The table below gives the distance to the site's neighbours and change in volume per atom for 7 nickel-doped crystals. All values were obtained from PBEsol calculations carried out in VASP 6.6.1.

<table>
<tr><th>crystal</th><th>crystal structure</th><th>defect</th><th>mean distance to neighbours (Å)</th><th>change in volume (%)</th></tr>
<tr><td>IrMo3</td><td>Pm-3n</td><td>Ni-doped, cell of 32 atoms</td><td>2.71</td><td>−0.8</td></tr>
<tr><td>CsCo2As2</td><td>I4/mmm</td><td>Ni-doped, cell of 25 atoms</td><td>2.32</td><td>0.3</td></tr>
<tr><td>KMnF3</td><td>cubic perovskite</td><td>Ni-doped, cell of 40 atoms</td><td>2.04</td><td>−1.9</td></tr>
<tr><td>InAlSb2</td><td>P-4m2</td><td>Ni-doped, −2.25% biaxial strain in the (001) plane, cell of 32 atoms</td><td>2.43</td><td>−1.1</td></tr>
<tr><td>Mg2VBr6</td><td>P-31m</td><td>Ni-doped, cell of 27 atoms</td><td>2.56</td><td>−2.0</td></tr>
<tr><td>Fe3CoB4</td><td>Amm2</td><td>Ni-doped, cell of 24 atoms</td><td>2.12</td><td>−0.1</td></tr>
<tr><td>TiAl4Cu</td><td>I4/mmm</td><td>Ni-doped, cell of 24 atoms</td><td>2.61</td><td>−0.6</td></tr>
</table>

We find no evident connection between the change in volume per atom and the distance to the site's neighbours for this set of crystals. With a distance to the site's neighbours of 2.71 Å, Ni-doped IrMo3 stands at the upper end of the range, while Ni-doped KMnF3, at 2.04 Å, marks the lower end.